### Calculated distance to the site's neighbours, change in volume per atom and maximum gap near the Fermi level for point defects in crystals that contain scandium

This table covers 10 point defects in crystals that contain scandium. Their distance to the site's neighbours, change in volume per atom and maximum gap near the Fermi level were calculated in CP2K at the LDA level.

| crystal | crystal structure | defect | mean distance to neighbours (Å) | change in volume (%) | max. gap near the Fermi level (eV) |
|---|---|---|---|---|---|
| YScO3 | R3c | 8.33% Cl | 2.64 | 6.5 | 4.0 |
| Cs2NaScCl6 | Fm-3m | La-doped, cell of 40 atoms | 2.68 | 4.3 | 4.0 |
| ScGaN2 | R-3m | 25% Ca | 2.28 | 2.9 | 1.6 |
| YScInN3 | C2/m | 16.7% Cd | 2.46 | 0.3 | 1.1 |
| ScInN2 | P-3m1 | Sn-doped, cell of 36 atoms | 2.21 | -0.1 | 0.6 |
| Sc3AlN4 | R-3m | 8.33% Cd | 2.31 | 1.1 | 0.5 |
| YSc2InN4 | Pmm2 | 6.25% C, +2% biaxial strain in the (001) plane | 2.34 | 0.1 | 0.3 |
| ScGe2SbTe5 | P3m1 | 5% Cl | 2.97 | -0.5 | 0.2 |
| ScNiSb | half-Heusler | 12.5% Ag | 2.71 | 2.5 | 0.2 |
| Y2Sc5InN8 | C222 | 20% Ti | 2.17 | -2.5 | 0.2 |

For the 6 crystals that contain nitrogen, the mean maximum gap near the Fermi level is 0.7 eV, compared with 2.1 eV for all other entries. On the whole, entries whose maximum gap near the Fermi level is larger also show a larger change in volume per atom. Sn-doped ScInN2 runs against this trend: its maximum gap near the Fermi level is larger than that of ScNiSb with 12.5% Ag (0.6 eV against 0.2 eV), yet its change in volume per atom, at -0.1 %, is smaller than the 2.5 % of ScNiSb with 12.5% Ag.